Each row gives defect formation energy, density of states near the Fermi level and maximum shift of a host atom for one of 7 point defects in crystals that contain zinc. The values come from PBEsol calculations in VASP.

\begin{tabular}{lrrrrr}
\hline
crystal & crystal structure & defect & defect formation energy (eV) & DOS within 0.4 eV of the Fermi level (states/eV per atom) & max. shift of a host atom (Å) \\
\hline
MgZnAg6 & P4/mmm & Mg interstitial, cell of 33 atoms & 1.4 & 0.27 & 2.8 \\
ZnSiSbAs & R3m & Zn interstitial, cell of 29 atoms & 1.3 & 0.18 & 0.1 \\
ScZn12 & I4/mmm & Zn vacancy (14-fold site), cell of 25 atoms & 1.0 & 0.30 & 0.1 \\
LuZnCuAs2 & P3m1 & Zn vacancy, cell of 29 atoms & 0.6 & 0.20 & 0.1 \\
ZnPt3 & Cu3Au type & Pt-on-Zn antisite, cell of 32 atoms & 0.0 & 0.82 & 0.0 \\
MgZn & P6\_3/mmc & Zn-on-Mg antisite (6-fold site), cell of 36 atoms & -0.5 & 0.31 & 0.1 \\
ZnAl6Pd & Pmmm & Pd-on-Al antisite (site 3 of 3), cell of 32 atoms & -1.2 & 0.37 & 0.1 \\
\hline
\end{tabular}

- The Mg interstitial in MgZnAg6 has the highest defect formation energy in the table, at 1.4 eV. The Pd-on-Al antisite in ZnAl6Pd has the lowest, at -1.2 eV.
- Where the density of states near the Fermi level is higher, the defect formation energy is mostly lower.
- The Mg interstitial in MgZnAg6 and the Zn interstitial in ZnSiSbAs go against this tendency. The Mg interstitial in MgZnAg6 has the higher density of states near the Fermi level of the two (0.27 states/eV per atom against 0.18 states/eV per atom). Yet its defect formation energy is higher: 1.4 eV against 1.3 eV.

The energies below are for neutral defects, with atoms exchanged with the pure elements.